For 13 sheets that contain sulfur, the electron affinity, band gap and ionisation energy were determined by calculation. The method was optB88-vdW and the code was CP2K 2026.2. The calculations employ structures relaxed in advance with PBE+D3(BJ).

\begin{tabular}{lrrrr}
\hline
crystal & form & electron affinity (eV) & band gap (eV) & ionisation energy (eV) \\
\hline
TiWMoS6 & single layer & 6.0 & 0.320 & 6.333 \\
HfTiS4 & 2 layers & 6.0 & 0.360 & 6.373 \\
PtS2 & 4 layers & 5.1 & 0.437 & 5.495 \\
TiSn2S6 & 2 layers & 6.2 & 0.536 & 6.713 \\
Hf2Se3S & 2 layers & 5.3 & 0.635 & 5.906 \\
BiSbS3 & 2 layers & 5.5 & 0.752 & 6.250 \\
BiSbTe2S & single layer & 4.4 & 0.915 & 5.321 \\
Hf3SeS5 & 2 layers & 5.4 & 0.979 & 6.332 \\
In3Se2S & 2 layers & 5.0 & 1.074 & 6.037 \\
ZrHfS4 & 2 layers & 5.7 & 1.087 & 6.751 \\
ZrHf2S6 & 2 layers & 5.6 & 1.124 & 6.750 \\
ZrHfSn2S8 & single layer & 5.5 & 1.328 & 6.842 \\
InS & parallel, S over S & 5.1 & 1.432 & 6.505 \\
\hline
\end{tabular}

On the whole, the data show a positive tendency, with a higher ionisation energy mostly found alongside a larger electron affinity. One exception is TiWMoS6 relative to ZrHfSn2S8. The electron affinity is 6.0 eV for TiWMoS6 and 5.5 eV for ZrHfSn2S8, but the ionisation energy of TiWMoS6, 6.333 eV, is lower than the 6.842 eV of ZrHfSn2S8. A mean electron affinity of 6.1 eV is obtained for the 3 crystals that contain titanium, as opposed to 5.3 eV for the rest of the set.